Listed here are 10 crystals of space group Immm that contain oxygen with their band gap and density, each obtained from a PBE calculation in the unnamed plane-wave code.

| crystal | band gap (eV) | density (g/cm³) |
|---|---|---|
| LaHfO | 0.00 | 7.27 |
| BaZrO3 | 0.00 | 5.42 |
| Al2O3 | 5.20 | 3.68 |
| Hf2B2O | 0.00 | 10.44 |
| Mg3Zn2O5 | 2.53 | 4.79 |
| TiSn3O8 | 1.72 | 6.08 |
| Na4AlO | 0.00 | 1.46 |
| Hf3SiO8 | 2.70 | 8.25 |
| Cs2O2 | 1.67 | 4.49 |
| KNbO2 | 0.00 | 2.32 |

Here, band gap seems unrelated to density.

As is usual for PBE, the band gaps here are likely smaller than measured ones.